### Computed values of Debye temperatures across crystals that contain germanium

Calculations with MACE-MPA-0 in MACE were carried out for 10 crystals that contain germanium. The table gives the resulting Debye temperatures. Mean atomic masses are included for reference. They follow from the formula and are not outputs of the calculations.

```
crystal       structure  mean atomic mass (u)  elastic Debye temperature (K)
SiGe3O8            P2/m                  31.2                          801.5
HfAl2GeO6        P4/mmm                  40.1                          609.3
ZrHfSiGeO8           Pm                  41.5                          444.0
Cd2SiGeO6           R-3                  42.2                          577.9
Cu2SiGeAs2S2        R3m                  55.2                          299.8
SrCuGe3            Fmm2                  73.8                          211.5
Mo3SiGe5             C2                  75.5                          489.3
NiRuGe2          Pmc2_1                  76.3                          386.4
Cu2GePbSe2S2         C2                  78.6                          155.9
CsRb5Au2Ge8        Pmm2                  96.0                          141.2
```

Of the crystals in the table, SiGe3O8 has the highest Debye temperature at 801.5 K, and CsRb5Au2Ge8 the lowest at 141.2 K. In general, the mean atomic mass is lower where the Debye temperature is higher, with some exceptions. One departure from the trend concerns Mo3SiGe5 and Cu2SiGeAs2S2. With a Debye temperature of 489.3 K, Mo3SiGe5 lies above Cu2SiGeAs2S2 at 299.8 K, but its mean atomic mass, 75.5 u, is higher than that of Cu2SiGeAs2S2, 55.2 u. For the 4 crystals that contain oxygen, the Debye temperature averages 608.2 K. The corresponding figure for the other crystals is 280.7 K.